# Survey of band gap, density, maximum atomic spin moment and mean nearest-neighbour distance in crystals that contain barium

Listed below are 9 crystals that contain barium with their band gap, density, maximum atomic spin moment and mean nearest-neighbour distance. All values were computed with r2SCAN using the unnamed plane-wave code.

```
crystal	band gap (eV)	density (g/cm³)	max. spin moment of an atom (μB)	mean nearest-neighbour distance (Å)
Ba2Mn2As2O (P6_3/mmc)	0.0	5.3	3.9	2.500
Ba2Fe2Se2OF2 (I4/mmm)	0.0	5.8	3.5	2.466
Ba3Nb2MnO9 (P-3m1)	1.1	6.3	4.2	2.171
Ba2ScRuO6 (Fm-3m)	0.7	6.4	1.7	2.162
BaCaRu2O6 (Fm-3m)	0.0	6.4	1.2	2.142
Ba2FeBiO6 (Fm-3m)	0.0	7.4	2.8	2.140
BaCaMn2O6 (P4/mmm)	0.0	5.7	2.5	2.063
BaHfV2O7 (Imma)	0.0	6.6	1.2	1.977
BaNi3O4 (Cmmm)	0.0	5.4	1.2	1.973
```

Crystals with a larger maximum atomic spin moment tend to have a larger mean nearest-neighbour distance as well. Compare Ba2FeBiO6 and Ba2ScRuO6. The maximum atomic spin moment is larger for Ba2FeBiO6 (2.8 μB) than for Ba2ScRuO6 (1.7 μB), while the mean nearest-neighbour distance is smaller for Ba2FeBiO6 (2.140 Å) than for Ba2ScRuO6 (2.162 Å). At the two ends of the range in mean nearest-neighbour distance stand Ba2Mn2As2O, with 2.500 Å, and BaNi3O4, with 1.973 Å.

Some of these crystals exist only on paper. Calculations of this kind do not show which of them can be made.